# Films that contain gallium, electron affinity, ionisation energy and minimum direct gap

I ran r2SCAN calculations in VASP on 12 films that contain gallium to get their electron affinity, ionisation energy and minimum direct gap. The table gives the results. I used structures relaxed with PBE as input for these calculations.

```
crystal            crystal structure    film  electron affinity (eV)  ionisation energy (eV)  minimum direct gap (eV)
AlGa2As3(11-20)                 P3m1  10.2 Å                    4.22                     5.3                    1.483
Li3Al2GaO6(10-10)               P31m   9.3 Å                    3.61                     6.2                    2.577
GaSb(110)                zinc blende  13.2 Å                    4.09                     4.7                    0.811
Ga2AsP(11-20)                   P3m1   7.9 Å                    3.78                     5.6                    2.131
GaCuSeS(010)                      Cc  11.7 Å                    4.10                     5.4                    1.279
Al2Ga2InAs5(010)                  Cm   6.2 Å                    4.74                     5.4                    1.058
GaAlSb2(11-20)                   R3m   4.4 Å                    3.80                     5.2                    1.630
Ga2In3P5(100)                  I-4m2   4.1 Å                    3.89                     5.5                    1.661
ScGaO3(001)                     C2/m  11.7 Å                    3.92                     6.9                    2.950
Al5GaSb6(010)                     Cm  19.8 Å                    4.06                     5.0                    1.277
GaIn4As3P2(100)                 Imm2   8.5 Å                    4.04                     5.2                    1.198
CaGa2As2(11-20)                 R-3m   8.1 Å                    3.37                     3.9                    0.494
```

ScGaO3(001) has the largest minimum direct gap in the table, 2.950 eV, and CaGa2As2(11-20) the smallest, 0.494 eV. Crystals with a higher ionisation energy mostly have a larger minimum direct gap as well, though not without exceptions. Compare Al2Ga2InAs5(010) with GaAlSb2(11-20): the first has the higher ionisation energy (5.4 eV against 5.2 eV) and still the smaller minimum direct gap (1.058 eV against 1.630 eV).